## Calculated densities of states near the Fermi level for crystals that contain bismuth

Listed here are 9 crystals that contain bismuth together with their densities of states near the Fermi level. The values were computed with TASK in VASP 6.6.1. Before these calculations, the structures were relaxed with r2SCAN, which is not the method used here. Mean atomic masses follow from the formulas alone and are not part of the computed results.

```
crystal     structure  mean atomic mass (u)  DOS within 0.2 eV of the Fermi level (states/eV per atom)
AlGa3Bi3P        Pmm2                   112                                                       0.01
AlInBi2           R3m                   140                                                       0.02
InBi         wurtzite                   162                                                       0.03
GaIn2Bi3        I-4m2                   154                                                       0.03
GaIn4Bi2P3       Imm2                   104                                                       0.03
Ga2InBi2P        P3m1                   117                                                       0.09
Pb4Bi2O        I4/mmm                   180                                                       0.12
Cd4Bi2O        I4/mmm                   126                                                       0.20
GaBi        rock salt                   139                                                       0.52
```

Among these crystals the density of states near the Fermi level is highest for GaBi (0.52 states/eV per atom) and lowest for AlGa3Bi3P (0.01 states/eV per atom). The density of states near the Fermi level does not follow the mean atomic mass in any evident way here. The 5 crystals that contain indium have a mean density of states near the Fermi level of 0.04 states/eV per atom. The others have a mean of 0.21 states/eV per atom.